Mean nearest-neighbour distance and density of crystals of space group R3m

The values in this table were calculated, not taken from elsewhere: mean nearest-neighbour distance and density for 14 crystals of space group R3m, from WC runs in SIESTA 5.4.2.

| crystal | mean nearest-neighbour distance (Å) | density (g/cm³) |
|---|---|---|
| RbO3F | 1.874 | 2.610 |
| Mg2TeSe | 2.648 | 3.502 |
| Al2SbAs | 2.527 | 3.959 |
| AlGa6As3P4 | 2.395 | 4.356 |
| ScZnAlO4 | 1.932 | 4.417 |
| MnCd4S5 | 2.491 | 4.543 |
| SiGe2Sn | 2.480 | 4.777 |
| Mg2ZnCuO4 | 2.113 | 5.255 |
| AlIn3Sb4 | 2.774 | 5.283 |
| In2PN | 2.305 | 5.541 |
| Mg2ZnCdO4 | 2.156 | 5.774 |
| CdHgTeSe | 2.718 | 6.710 |
| Zr2Nb2VN5 | 2.189 | 7.578 |
| SrCaPt3O8 | 2.078 | 7.838 |

- The lowest density belonged to RbO3F (2.610 g/cm³) and the highest density to SrCaPt3O8 (7.838 g/cm³).
- I could not see any clear link between the mean nearest-neighbour distance and the density in these results.
- A close pair in mean nearest-neighbour distance was Mg2ZnCuO4 and SrCaPt3O8, at 2.113 Å and 2.078 Å. Their density was not close at all: 5.255 g/cm³ and 7.838 g/cm³.